The table lists the volume per atom, lattice parameter c and formation energy of 19 crystals of space group Amm2 that contain aluminium, which we calculate with PBEsol in SIESTA.

<table>
<tr><th>crystal</th><th>volume per atom (Å³)</th><th>c (Å)</th><th>formation energy (eV/atom)</th></tr>
<tr><td>KZr2AlO6</td><td>17.8</td><td>8.59</td><td>-2.98</td></tr>
<tr><td>TaAl2CoNi2</td><td>12.6</td><td>12.77</td><td>-0.44</td></tr>
<tr><td>NbAl2CoNi2</td><td>12.6</td><td>12.84</td><td>-0.42</td></tr>
<tr><td>TiNbAl4</td><td>15.8</td><td>12.22</td><td>-0.39</td></tr>
<tr><td>Al3NiCuRu3</td><td>12.8</td><td>8.25</td><td>-0.39</td></tr>
<tr><td>Al4SbAs3</td><td>24.8</td><td>11.66</td><td>-0.35</td></tr>
<tr><td>TiTaAl4</td><td>15.7</td><td>12.15</td><td>-0.34</td></tr>
<tr><td>TiAl4Mo</td><td>15.2</td><td>11.96</td><td>-0.29</td></tr>
<tr><td>AlGa3Sb2P2</td><td>24.6</td><td>11.67</td><td>-0.21</td></tr>
<tr><td>TiAl4W</td><td>15.2</td><td>11.85</td><td>-0.21</td></tr>
<tr><td>Al2Cu5Ag</td><td>12.7</td><td>9.02</td><td>-0.16</td></tr>
<tr><td>AlIn3Sb2P2</td><td>28.8</td><td>12.28</td><td>-0.13</td></tr>
<tr><td>Al2In4B2SbAs7</td><td>23.8</td><td>11.75</td><td>-0.06</td></tr>
<tr><td>Al5Ag3</td><td>16.4</td><td>11.31</td><td>-0.05</td></tr>
<tr><td>Al2In4B2Sb3As5</td><td>25.3</td><td>12.00</td><td>0.01</td></tr>
<tr><td>Mg5Al3</td><td>19.9</td><td>10.55</td><td>0.01</td></tr>
<tr><td>Mg5ZnAl2</td><td>19.4</td><td>10.35</td><td>0.02</td></tr>
<tr><td>Al2In4B2Sb7As</td><td>28.2</td><td>12.40</td><td>0.11</td></tr>
<tr><td>AlB3Sb2P2</td><td>16.9</td><td>10.49</td><td>0.15</td></tr>
</table>

Across the table, the formation energy gives no clear guide to the lattice parameter c. The table places NbAl2CoNi2 at the top in lattice parameter c, with 12.84 Å, and Al3NiCuRu3 at the bottom, with 8.25 Å.